# Overview of net spin moments per atom for crystals that contain cobalt

For 8 crystals that contain cobalt we calculated the net spin moments per atom with WC in SIESTA 5.4.2, and the results are in the table below. All geometries were relaxed with PBEsol beforehand. Keep in mind that the mean atomic mass is worked out from the formula alone. Not every crystal in this list is necessarily one that can be made, since calculations of this kind don't show that, and some exist only on paper.

```
crystal	mean atomic mass (u)	net moment per atom (μB)
FeCoNi2 (Pmmm)	58.04	1.41
Fe7CoNi5Pd (P4mm)	60.70	1.69
Fe6Co2NiPt3 (Amm2)	91.41	1.76
Al2CoO4 (spinel)	25.27	0.43
MnFeCoNi9 (Amm2)	58.16	1.14
CoNi4 (C2/m)	58.74	0.84
Co3Ag (P-6m2)	71.17	1.21
La2CoSiO6 (P4/mmm)	46.08	0.17
```

There is a rough trend that the mean atomic mass is higher where the net spin moment per atom is larger. FeCoNi2 and CoNi4 do not follow this. The net spin moment per atom of FeCoNi2 is larger (1.41 μB versus 0.84 μB), but its mean atomic mass of 58.04 u is lower than the 58.74 u of CoNi4. The largest net spin moment per atom in the table belongs to Fe6Co2NiPt3 (1.76 μB), the smallest net spin moment per atom to La2CoSiO6 (0.17 μB). Averaged over the 4 crystals that contain iron, the net spin moment per atom is 1.50 μB. For the rest it is 0.66 μB.